I calculated the mean nearest-neighbour distance and surface energy of 17 films that contain tungsten with EAM, using LAMMPS, and the table lists the results.

```
crystal       crystal structure    film  mean nearest-neighbour distance (Å)  surface energy (J/m²)
Ta3WMo2(110)             P4/mmm   9.0 Å                               2.7530                    2.2
Ta2WMo(010)                Immm   9.2 Å                               2.7502                    2.2
TaW2(010)                  Fmmm   6.9 Å                               2.7443                    2.4
Ta8W(100)                I4/mmm   9.8 Å                               2.7980                    2.4
W2Mo(010)                  Fmmm  11.1 Å                               2.7192                    2.4
TiW2(100)                  Fmmm   7.9 Å                               2.7124                    2.5
W3Mo(010)                P2_1/m   6.7 Å                               2.7145                    2.5
WMo4(110)                  I4/m  14.8 Å                               2.7135                    2.5
Ta2W(100)                  Fmmm   9.7 Å                               2.7495                    2.5
W2Mo3(100)                 C2/m  12.8 Å                               2.6959                    2.5
WMo6(001)                  C2/m  10.4 Å                               2.6776                    2.6
WMo2(100)                  Fmmm   7.8 Å                               2.7161                    2.7
WMo5(100)                  P2/m  10.9 Å                               2.6748                    2.8
W5Mo2(100)                 Fmmm   6.3 Å                               2.7210                    2.8
WMo3(0001)                 R-3m   4.6 Å                               2.6125                    2.9
WMo(001)                 P2_1/m  10.3 Å                               2.6782                    3.1
TiW4(0001)                 R-3m  13.8 Å                               2.7037                    3.3
```

I find the largest mean nearest-neighbour distance for Ta8W(100) and the smallest for WMo3(0001), at 2.7980 Å and 2.6125 Å respectively. I see a general tendency for the surface energy to be lower in crystals whose mean nearest-neighbour distance is larger. The tendency does not hold for W5Mo2(100) and W2Mo3(100): with 2.7210 Å the mean nearest-neighbour distance of W5Mo2(100) is larger than the 2.6959 Å of W2Mo3(100), while the surface energy of W5Mo2(100), 2.8 J/m², is higher than that of W2Mo3(100), 2.5 J/m².